Using VASP with LDA, we calculated the density, effective electron mass, mean nearest-neighbour distance and band gap of 6 crystals of three elements. The table summarizes the values.

| crystal | density (g/cm³) | electron mass (mₑ) | mean nearest-neighbour distance (Å) | band gap (eV) |
|---|---|---|---|---|
| Ga6As5P (P3m1) | 5.3 | 0.045 | 2.4037 | 0.672 |
| Ag4WO4 (I4/mmm) | 9.4 | 0.255 | 2.0768 | 0.929 |
| Sr3Te2O9 (R-3c) | 6.1 | 0.385 | 2.0749 | 2.282 |
| MgP2O6 (C2/m) | 3.1 | 0.479 | 1.5808 | 5.103 |
| MgCN2 (R-3m) | 2.6 | 0.927 | 1.4593 | 3.543 |
| Ti3GeO8 (P312) | 2.1 | 1.427 | 1.7758 | 3.497 |

The band gap and the mean nearest-neighbour distance mostly move in opposite directions. A crystal with a larger band gap usually has a smaller mean nearest-neighbour distance. Compare MgP2O6 and MgCN2: the band gap is larger for MgP2O6 (5.103 eV as opposed to 3.543 eV), yet the mean nearest-neighbour distance of MgP2O6 is larger, at 1.5808 Å against 1.4593 Å. At the upper end of the band gap values is MgP2O6, with 5.103 eV. At the lower end is Ga6As5P, with 0.672 eV.

LDA generally underestimates band gaps compared with measurement.